**Calculated formation energy and lattice parameter a of crystals of space group P-62m that contain cadmium**

In the table that follows, 6 crystals of space group P-62m that contain cadmium are listed together with their formation energy and lattice parameter a, as calculated with r2SCAN in VASP. It should be borne in mind that the mean atomic mass is determined by the chemical formula alone and was not calculated.

| crystal | formation energy (eV/atom) | mean atomic mass (u) | a (Å) |
|---|---|---|---|
| CaCdPb | -0.510 | 119.9 | 7.80 |
| LaCdIr | -0.604 | 147.8 | 7.60 |
| CaCdGe | -0.571 | 75.0 | 7.32 |
| Hf5Cd | 0.043 | 167.5 | 5.46 |
| Mg5Cd | -0.044 | 39.0 | 5.43 |
| MgCd5 | -0.029 | 97.7 | 5.19 |

The formation energy and the lattice parameter a are broadly related in the opposite sense, a higher formation energy usually going with a smaller lattice parameter a. An exception is provided by CaCdPb and LaCdIr. The formation energy is higher for CaCdPb, at -0.510 eV/atom compared with -0.604 eV/atom, yet the lattice parameter a of CaCdPb is larger, at 7.80 Å compared with 7.60 Å. At one end of the range lies CaCdPb, with a lattice parameter a of 7.80 Å, and at the other end lies MgCd5, with a lattice parameter a of 5.19 Å.